**Effective hole mass and band gap across a set of crystals that contain calcium**

For 6 crystals that contain calcium, the table gives effective hole mass and band gap as calculated with PBEsol+D3(BJ) in GPAW 26.7.0. The crystal structures were relaxed beforehand with another method, PBEsol.

| crystal | structure | hole mass (mₑ) | band gap (eV) |
|---|---|---|---|
| CaMg2BiAs | P3m1 | 0.16 | 0.47 |
| Ca2PI | R-3m | 0.64 | 1.48 |
| CaBeSeS | P3m1 | 1.11 | 1.51 |
| BaCaH4 | Pmn2_1 | 1.07 | 2.11 |
| SrCaH4 | Pmn2_1 | 2.38 | 2.72 |
| CaH2 | Pnma | 1.64 | 2.80 |

On the whole, the crystals with a larger band gap are also those with a larger effective hole mass, with some exceptions. BaCaH4 runs against this: its band gap is larger than that of CaBeSeS (2.11 eV against 1.51 eV), yet its effective hole mass, 1.07 mₑ, is smaller than the 1.11 mₑ of CaBeSeS. With 2.80 eV, CaH2 has the largest band gap in the table, while CaMg2BiAs has the smallest, 0.47 eV.